The following table gives calculated distance to the site's neighbours and change in volume per atom for 15 point defects in crystals that contain scandium. The calculations used PBEsol and were carried out in VASP.

```
crystal    crystal structure                      defect  mean distance to neighbours (Å)  change in volume (%)
Sc2PCl3               P4/mmm                     8.33% S                           2.4999                   0.1
YScN2                 P4/mmm   S-doped, cell of 32 atoms                           2.5147                   2.7
Sc3Al2N5              I4/mmm                    16.7% Ti                           2.1444                  -2.4
ScAlIn2O6              P-6m2   F-doped, cell of 30 atoms                           1.9066                   1.7
ScAlP2                  P3m1                    5.56% Si                           2.5696                   0.3
LuY2ScO6                P3m1   F-doped, cell of 30 atoms                           2.2921                   0.7
ScTaB4                  Pmmm                     6.25% P                           1.9281                   3.0
Sc3InN4                 Cmmm  Mg-doped, cell of 32 atoms                           2.2700                  -1.1
YSc5N6                  Pmmm  Pb-doped, cell of 24 atoms                           2.3298                   2.0
ScAlN2                 P-3m1  Cd-doped, cell of 48 atoms                           2.2447                   2.1
YSc3AlN5                Imm2                       20% C                           2.3132                   1.5
Sc5AlN6                 P2/m  Se-doped, cell of 24 atoms                           2.4329                   6.1
ScVSi2S2                P4mm  Al-doped, cell of 24 atoms                           2.6300                   1.1
YSc3Al2N6                 Cm                     16.7% C                           2.2750                   3.0
ScTaO4                 I-4m2                     12.5% F                           2.2051                   2.1
```

Comparing the distance to the site's neighbours column with the change in volume per atom column, we find no clear pattern between the two.